PET-OMAD-S calculations in UPET 0.3.1 give the mean nearest-neighbour distance and surface energy shown below for 18 films that contain silicon.

```
crystal            crystal structure    film  mean nearest-neighbour distance (Å)  surface energy (J/m²)
WSiGe(100)                      I4mm   9.8 Å                                2.597                   2.44
ZrWSi2(010)                   Pmc2_1   5.0 Å                                2.502                   2.12
Si2GeSnC2(100)                 I-4m2   5.3 Å                                2.003                   1.49
BaMgSi(100)                   P4/nmm   4.6 Å                                2.835                   0.57
ZrTiSi2(010)                  Pmn2_1  13.4 Å                                2.512                   2.45
Ta2NbSi6(001)                   C222   6.6 Å                                2.565                   2.31
RuSi(110)                  CsCl type  16.6 Å                                2.471                   1.76
MgGa2SiN4(100)                 I-42m   4.5 Å                                1.809                   3.10
W3Si5Ge(100)                    Fmm2   6.8 Å                                2.547                   2.18
SiGe2Pb(010)                      Cm   6.3 Å                                2.521                   0.61
ZrTiSi4(110)                    F222   8.6 Å                                2.536                   2.11
Pd2Ir2SiGe(11-20)               P3m1   6.2 Å                                2.428                   1.74
WSiC2(11-20)                     R3m   7.7 Å                                1.883                   2.27
Mg2SiSnN4(100)                   I-4   7.1 Å                                1.855                   2.90
ZrSi(110)                       Cmcm  13.9 Å                                2.571                   2.37
ZnSiSb2(11-20)                   R3m  10.7 Å                                2.552                   0.50
Si5Ge2C3(100)                     C2  15.3 Å                                2.014                   1.85
TiSiO4(010)                     Cmmm   6.3 Å                                1.782                   0.83
```

Values of mean nearest-neighbour distance run from 1.782 Å (TiSiO4(010)) up to 2.835 Å (BaMgSi(100)). In this set, the mean nearest-neighbour distance does not follow the surface energy in any clear way.